# Table of maximum atomic spin moment and volume per atom: crystals of space group P1

This table holds calculated maximum atomic spin moment and volume per atom for 9 crystals of space group P1. The calculations were done in VASP at the PBE+U level. The mean atomic mass in the table is not a result of the calculations. It follows directly from the formula.

\begin{tabular}{lrrr}
\hline
crystal & max. spin moment of an atom (μB) & volume per atom (Å³) & mean atomic mass (u) \\
\hline
Gd4GeSb7 & 6.93 & 27.7 & 129.50 \\
BaV3Mn4O12 & 4.54 & 11.6 & 35.09 \\
FeHg3O3F3 & 4.28 & 15.1 & 76.26 \\
Fe6MoO12 & 4.28 & 10.6 & 32.79 \\
Na5Mn6O12 & 3.88 & 11.6 & 27.68 \\
Fe3PdF8 & 3.82 & 12.1 & 35.49 \\
NaCr4O8 & 2.78 & 11.3 & 27.61 \\
SrTi2V2O9 & 1.02 & 12.5 & 30.66 \\
Na6V2PtF18 & 0.98 & 14.8 & 28.77 \\
\hline
\end{tabular}

There is a tendency for the maximum atomic spin moment to be larger when the mean atomic mass is higher. Compare Fe3PdF8 with Fe6MoO12. The mean atomic mass of Fe3PdF8 is higher (35.49 u against 32.79 u), while its maximum atomic spin moment is smaller (3.82 μB against 4.28 μB), contrary to the tendency. The 3 crystals that contain vanadium have a mean maximum atomic spin moment of 2.18 μB. For the others, the mean is 4.33 μB. Of the crystals in the table, Gd4GeSb7 has the largest maximum atomic spin moment (6.93 μB) and Na6V2PtF18 the smallest (0.98 μB).